For 12 films that contain mercury, the ionisation energy, minimum direct gap and surface energy were calculated with PBEsol. The calculations were run in the unnamed code, and the results are collected in the table below.

```
crystal             crystal structure    film  ionisation energy (eV)  minimum direct gap (eV)  surface energy (J/m²)
HgZnTe2(11-20)                    R3m   6.7 Å                   5.071                      1.1                    0.2
CdHgTeSe(11-20)                   R3m   6.7 Å                   5.255                      0.9                    0.2
Ag2HgSiTe4(100)                 I-42m  15.7 Å                   5.385                      0.7                    0.4
ZnCdHg4Se6(010)                    Cm  19.2 Å                   5.394                      0.3                    0.2
Hg2SeS(11-20)                    P3m1   4.2 Å                   5.404                      1.3                    0.1
Mg2Cd2HgTeSe4(100)                 C2   4.8 Å                   5.712                      1.3                    0.6
ZnCd2HgO4(11-20)                 P3m1   8.7 Å                   5.716                      0.6                    0.5
Zn3Hg2SeS4(11-20)                 R3m   5.9 Å                   5.915                      1.7                    0.3
Zn2CdHgS4(11-20)                 P3m1   5.9 Å                   6.023                      2.0                    0.4
MgHgS2(010)                        Cm  10.3 Å                   6.037                      1.7                    0.4
AlAgHg2S4(100)                  I-42m   5.8 Å                   6.314                      2.2                    0.4
HgSO4(100)                     Pmn2_1   6.6 Å                   7.515                      2.2                    0.3
```

ZnCdHg4Se6(010) and Hg2SeS(11-20) have nearly the same ionisation energy, at 5.394 eV and 5.404 eV. Their minimum direct gaps, however, differ clearly: 0.3 eV and 1.3 eV. Crystals with a higher ionisation energy tend to have a larger minimum direct gap as well. The tendency does not hold for ZnCdHg4Se6(010) and HgZnTe2(11-20): ZnCdHg4Se6(010) has the higher ionisation energy, 5.394 eV against 5.071 eV, but a smaller minimum direct gap, 0.3 eV against 1.1 eV. ZnCd2HgO4(11-20) and CdHgTeSe(11-20) likewise do not follow the tendency. With 5.716 eV, ZnCd2HgO4(11-20) has a higher ionisation energy than CdHgTeSe(11-20), which reaches 5.255 eV. The minimum direct gap of ZnCd2HgO4(11-20) is nonetheless smaller, at 0.6 eV against 0.9 eV. A mean minimum direct gap of 1.9 eV is found for the 6 crystals that contain sulfur. The rest of the table gives a mean of 0.8 eV.